For 9 crystals of space group Pnma, the formation energy and volume per atom were calculated with PBE+U in VASP 6.6.1. The values are collected in the following table. Unlike the other columns, the mean atomic mass is obtained from the formula rather than from the calculations.

| crystal | formation energy (eV/atom) | mean atomic mass (u) | volume per atom (Å³) |
|---|---|---|---|
| Gd2Si3Ge | -0.47 | 79 | 20.8 |
| GdCoSb | -0.63 | 113 | 20.7 |
| EuPtSn | -0.87 | 155 | 24.4 |
| KCr2O4 | -2.10 | 30 | 11.4 |
| EuHfS3 | -2.10 | 85 | 23.1 |
| CaNiSnO4 | -2.20 | 40 | 13.5 |
| TmCoO3 | -2.69 | 55 | 10.2 |
| SmCrO3 | -3.18 | 50 | 11.8 |
| EuTm2O4 | -3.80 | 79 | 14.3 |

A crystal with a higher mean atomic mass usually also has a larger volume per atom, with some exceptions. TmCoO3 and CaNiSnO4 run against this tendency. TmCoO3 has the higher mean atomic mass of the two (55 u and 40 u), while its volume per atom is smaller (10.2 Å³ and 13.5 Å³). The largest volume per atom in the table belongs to EuPtSn (24.4 Å³), the smallest to TmCoO3 (10.2 Å³).